# Films that contain indium, calculated electron affinity and band gap

We ran PBE calculations in GPAW for 16 films that contain indium. The table shows the resulting electron affinity and band gap. Structure relaxation was done separately, with r2SCAN.

```json
[
  {"crystal": "InCl(001)", "crystal structure": "Cmcm", "film": "11.2 Å", "electron affinity (eV)": 3.3, "band gap (eV)": 1.78},
  {"crystal": "InP(11-20)", "crystal structure": "wurtzite", "film": "4.2 Å", "electron affinity (eV)": 3.4, "band gap (eV)": 2.06},
  {"crystal": "In2SbP(11-20)", "crystal structure": "P3m1", "film": "4.4 Å", "electron affinity (eV)": 3.4, "band gap (eV)": 1.67},
  {"crystal": "AlGaInAs3(11-20)", "crystal structure": "P3m1", "film": "4.1 Å", "electron affinity (eV)": 3.4, "band gap (eV)": 1.81},
  {"crystal": "AlInP2(100)", "crystal structure": "Pmn2_1", "film": "8.0 Å", "electron affinity (eV)": 3.6, "band gap (eV)": 1.97},
  {"crystal": "AlInSbP(11-20)", "crystal structure": "R3m", "film": "8.5 Å", "electron affinity (eV)": 3.9, "band gap (eV)": 1.15},
  {"crystal": "InAs(110)", "crystal structure": "zinc blende", "film": "12.9 Å", "electron affinity (eV)": 4.1, "band gap (eV)": 0.63},
  {"crystal": "In3AsPN(010)", "crystal structure": "Cm", "film": "8.1 Å", "electron affinity (eV)": 4.1, "band gap (eV)": 0.85},
  {"crystal": "InSb(10-10)", "crystal structure": "wurtzite", "film": "15.9 Å", "electron affinity (eV)": 4.1, "band gap (eV)": 0.37},
  {"crystal": "InAlN2(100)", "crystal structure": "Pna2_1", "film": "8.6 Å", "electron affinity (eV)": 4.2, "band gap (eV)": 1.02},
  {"crystal": "In3SbP2(010)", "crystal structure": "Imm2", "film": "19.3 Å", "electron affinity (eV)": 4.3, "band gap (eV)": 0.33},
  {"crystal": "In3As2N(100)", "crystal structure": "I-4m2", "film": "4.1 Å", "electron affinity (eV)": 4.3, "band gap (eV)": 0.30},
  {"crystal": "CuInS2(110)", "crystal structure": "I-42d", "film": "9.7 Å", "electron affinity (eV)": 4.4, "band gap (eV)": 0.67},
  {"crystal": "AlGaIn2P4(010)", "crystal structure": "Cm", "film": "6.1 Å", "electron affinity (eV)": 4.7, "band gap (eV)": 0.68},
  {"crystal": "Al2InAs3(11-20)", "crystal structure": "P3m1", "film": "6.2 Å", "electron affinity (eV)": 4.8, "band gap (eV)": 0.50},
  {"crystal": "InN(10-10)", "crystal structure": "wurtzite", "film": "12.4 Å", "electron affinity (eV)": 4.8, "band gap (eV)": 0.27}
]
```

Where the band gap is larger, the electron affinity is usually smaller. AlGaIn2P4(010) and InSb(10-10) go against this tendency. AlGaIn2P4(010) has the larger band gap (0.68 eV against 0.37 eV), but its electron affinity is larger (4.7 eV against 4.1 eV). Of all entries, InP(11-20) has the largest band gap, 2.06 eV. InN(10-10) has the smallest one, 0.27 eV.